**Survey of density of states near the Fermi level and work function across films with (001) faces**

This table gives the density of states near the Fermi level and work function of 8 films with (001) faces. The values are results of calculations with optB88-vdW in SIESTA. The structures used here come from an earlier relaxation with PBE.

```
crystal         crystal structure    film  DOS within 0.2 eV of the Fermi level (states/eV per atom)  work function (eV)
Cd2Ni3Sn2(001)               C2/m   4.9 Å                                                      0.745                 4.3
MnCrAlSb(001)                P2_1   9.9 Å                                                      0.811                 4.2
CoNiSiGe(001)              P2_1/m   5.9 Å                                                      0.671                 4.4
MoSiGe(001)                  Cmcm   9.3 Å                                                      0.579                 4.3
HfN(001)                rock salt  11.3 Å                                                      0.318                 2.4
ReTe2(001)                   Pa-3   9.8 Å                                                      0.542                 4.7
W5Mo2(001)                   C2/m  10.5 Å                                                      0.817                 3.6
GaAu(001)                    Pnma   9.7 Å                                                      0.380                 4.3
```

The work function reaches its maximum for ReTe2(001) and its minimum for HfN(001). The two values are 4.7 eV and 2.4 eV. Knowing the work function of a crystal in this table does not tell us much about its density of states near the Fermi level.